## Computed mean nearest-neighbour distance, electron affinity and ionisation energy of films that contain calcium

The table below lists mean nearest-neighbour distance, electron affinity and ionisation energy for 9 films that contain calcium, all calculated with PBE in Quantum ESPRESSO.

<table>
<tr><th>crystal</th><th>crystal structure</th><th>film</th><th>mean nearest-neighbour distance (Å)</th><th>electron affinity (eV)</th><th>ionisation energy (eV)</th></tr>
<tr><td>Ca3BN3(110)</td><td>P4/mmm</td><td>7.6 Å</td><td>1.8897</td><td>2.06</td><td>2.9</td></tr>
<tr><td>CaCuP(11-20)</td><td>P6_3/mmc</td><td>8.1 Å</td><td>2.4629</td><td>2.93</td><td>3.7</td></tr>
<tr><td>CaZrBi2(11-20)</td><td>R-3m</td><td>8.6 Å</td><td>2.9863</td><td>3.82</td><td>3.9</td></tr>
<tr><td>CaHfO2F2(11-20)</td><td>R3m</td><td>7.4 Å</td><td>2.0912</td><td>1.63</td><td>5.7</td></tr>
<tr><td>Ca2ClF3(11-20)</td><td>R3m</td><td>5.9 Å</td><td>2.2929</td><td>1.57</td><td>6.6</td></tr>
<tr><td>CaV2O6(110)</td><td>C2/m</td><td>10.4 Å</td><td>1.7674</td><td>4.76</td><td>7.3</td></tr>
<tr><td>CaWO4(001)</td><td>I4_1/a</td><td>8.6 Å</td><td>1.9039</td><td>3.64</td><td>7.6</td></tr>
<tr><td>CaCl2(010)</td><td>Pnnm</td><td>16.2 Å</td><td>2.7225</td><td>2.61</td><td>7.9</td></tr>
<tr><td>CaCdF4(101)</td><td>P4/mmm</td><td>9.5 Å</td><td>2.3556</td><td>3.85</td><td>8.0</td></tr>
</table>

For mean nearest-neighbour distance, the range runs from 1.7674 Å for CaV2O6(110) up to 2.9863 Å for CaZrBi2(11-20). There is no obvious pattern connecting mean nearest-neighbour distance with ionisation energy in the table. For Ca3BN3(110) and CaWO4(001) the mean nearest-neighbour distance is almost equal (1.8897 Å vs. 1.9039 Å), whereas the ionisation energy is clearly different (2.9 eV vs. 7.6 eV).